Using CP2K with PBE, I calculated the volume per atom, density and formation energy of 10 crystals that contain gallium, as listed below.

```
crystal              volume per atom (Å³)  density (g/cm³)  formation energy (eV/atom)
YAlGaN3 (Cc)                         13.2            4.787                     -1.1495
Cr3Ga2Mo3 (R32)                      13.9            8.719                     -0.0279
Ga3AsPN (P3m1)                       18.8            4.852                     -0.1908
Ga5InAs4N2 (Pm)                      20.2            5.419                     -0.1126
CaGa3Si (I4mm)                       20.6            4.470                     -0.2674
Ga2AsP (F-43m)                       22.4            4.537                     -0.3947
AlGaInP3 (Cm)                        22.8            3.699                     -0.4422
Sc2Ga2SbAsP2 (Pmm2)                  26.5            3.821                     -0.5085
SrGa2 (P6/mmm)                       26.7            4.702                     -0.5031
AlGaIn2Sb4 (Pmm2)                    33.5            5.043                     -0.1400
```

There was a general tendency for a higher formation energy to go with a higher density. CaGa3Si and YAlGaN3 did not fit this. The formation energy of CaGa3Si was higher (-0.2674 eV/atom against -1.1495 eV/atom), but its density was lower, 4.470 g/cm³ against 4.787 g/cm³. Taking only the 3 crystals that contain aluminium, I got a mean formation energy of -0.5772 eV/atom. The others gave a mean of -0.2864 eV/atom.